# Values of density and mean nearest-neighbour distance for crystals that contain tungsten

Calculations with PBEsol, performed in VASP 6.6.1, provide the density and mean nearest-neighbour distance of the 10 crystals that contain tungsten shown below.

```
crystal            density (g/cm³)  mean nearest-neighbour distance (Å)
WTeO6 (P4mm)                  6.21                                1.871
WMoN (I4_1md)                13.72                                2.088
W3MoSi5Ge3 (P4mm)             9.99                                2.608
InAgW2O8 (P2/c)               7.97                                1.909
Ti2WN3 (I4/mmm)               9.33                                2.094
Nb2VW3 (Cmmm)                13.86                                2.673
WPO4 (I4_1/a)                 8.21                                1.676
Ti2CrWC4 (R-3m)               8.29                                2.107
TiW3CN3 (P3m1)               13.46                                2.152
WMoO6 (Fm-3m)                 5.69                                1.896
```

At 13.86 g/cm³, Nb2VW3 has the highest density in the table, and WMoO6, at 5.69 g/cm³, has the lowest. As a rule, though with some exceptions, the density is higher for crystals whose mean nearest-neighbour distance is larger. Against this tendency, the density of W3MoSi5Ge3 is lower than that of WMoN, 9.99 g/cm³ as opposed to 13.72 g/cm³, even though W3MoSi5Ge3 has the larger mean nearest-neighbour distance of the two (2.608 Å as opposed to 2.088 Å). The comparison of WMoO6 with WPO4 also runs against the tendency. With a mean nearest-neighbour distance of 1.896 Å, compared with 1.676 Å for WPO4, WMoO6 has the larger mean nearest-neighbour distance of the two, but its density is lower: 5.69 g/cm³ against 8.21 g/cm³. For the 4 crystals that contain oxygen, the mean density comes to 7.02 g/cm³, whereas the other crystals average 11.44 g/cm³.